We calculated the minimum direct gaps of 8 crystals of three elements. The method was PBE. The calculations ran in FLEUR. The crystal structures were relaxed beforehand with PBEsol. The mean atomic mass is not a result of the calculations. It follows from the formula.

| crystal | structure | mean atomic mass (u) | minimum direct gap (eV) |
|---|---|---|---|
| Zn2CdO3 | P6_3mc | 49 | 0.18 |
| K2SnCl6 | Fm-3m | 46 | 2.44 |
| Rb2Zr2O5 | P4/mmm | 48 | 2.02 |
| Na2ClF | R-3m | 25 | 4.32 |
| AlAgS2 | P3m1 | 50 | 1.99 |
| Mg5Cd2O7 | C2/m | 33 | 2.49 |
| KBiS2 | R-3m | 78 | 1.81 |
| SrTiO3 | Imma | 37 | 1.99 |

As a rule, a higher mean atomic mass goes with a smaller minimum direct gap in this table. The tendency does not hold for Rb2Zr2O5 and SrTiO3. The mean atomic mass of Rb2Zr2O5 is 48 u, that of SrTiO3 is 37 u. The minimum direct gap of Rb2Zr2O5 is 2.02 eV, that of SrTiO3 is 1.99 eV, so it is larger for Rb2Zr2O5. Group the crystals by whether they contain oxygen. There are 4 that do, with a mean minimum direct gap of 1.67 eV. The others have a mean minimum direct gap of 2.64 eV. The minimum direct gap ranges from 0.18 eV for Zn2CdO3 to 4.32 eV for Na2ClF.